### Results for crystals of space group Pm: band gap and lattice parameter b

Below are band gap and lattice parameter b of 9 crystals of space group Pm. All values come from mBEEF calculations run in VASP 6.6.1.

<table>
<tr><th>crystal</th><th>band gap (eV)</th><th>b (Å)</th></tr>
<tr><td>ZrHfTi2Si4</td><td>0.00</td><td>3.677</td></tr>
<tr><td>HfTi2NiSi4</td><td>0.00</td><td>3.677</td></tr>
<tr><td>Cr2Pd3Pt5</td><td>0.00</td><td>3.886</td></tr>
<tr><td>MgCd2Te3</td><td>1.70</td><td>4.619</td></tr>
<tr><td>Si2Ge3SnN8</td><td>2.70</td><td>3.070</td></tr>
<tr><td>Si5SnN8</td><td>3.50</td><td>2.977</td></tr>
<tr><td>Mg4ClF7</td><td>5.36</td><td>3.158</td></tr>
<tr><td>Ca4ClF7</td><td>6.77</td><td>3.784</td></tr>
<tr><td>Ba4ClF7</td><td>6.89</td><td>4.268</td></tr>
</table>

Across these entries the lattice parameter b and the band gap vary without a clear pattern between them. The 4 crystals that contain silicon have a mean lattice parameter b of 3.350 Å. The others average 3.943 Å.